We ran HSE03 in VASP on 9 crystals that contain oxygen. What came out is the band gaps you see in the table. The geometries here were relaxed with PBEsol first. These calculations used them as they were. The mean atomic mass isn't a calculated result. It follows straight from the formula.

| crystal | structure | band gap (eV) | mean atomic mass (u) |
|---|---|---|---|
| SiO2 | I-42d | 7.36 | 20.03 |
| MgTeH2O5 | C2/c | 3.99 | 25.99 |
| GeSnO4 | Pnc2 | 2.93 | 42.56 |
| HfSiO4 | F-43m | 6.06 | 45.10 |
| LaScO3 | P-6m2 | 2.64 | 46.37 |
| KNaTa2O6 | Pmm2 | 3.30 | 52.00 |
| Ba2ZrHfO6 | P4/mmm | 4.59 | 64.04 |
| WO2 | rutile | 0.00 | 71.95 |
| IrO2 | Pa-3 | 0.00 | 74.74 |

- The band gap and the mean atomic mass mostly pull in opposite directions. The crystals with the larger band gap tend to have the lower mean atomic mass.
- The trend isn't perfect. Compare Ba2ZrHfO6 with GeSnO4. Band gap: 4.59 eV and 2.93 eV. Mean atomic mass: 64.04 u and 42.56 u. So Ba2ZrHfO6 has the larger band gap, but its mean atomic mass is higher.
- Here's another one. HfSiO4 has the larger band gap, 6.06 eV against 3.99 eV for MgTeH2O5. But its mean atomic mass is higher: 45.10 u against 25.99 u.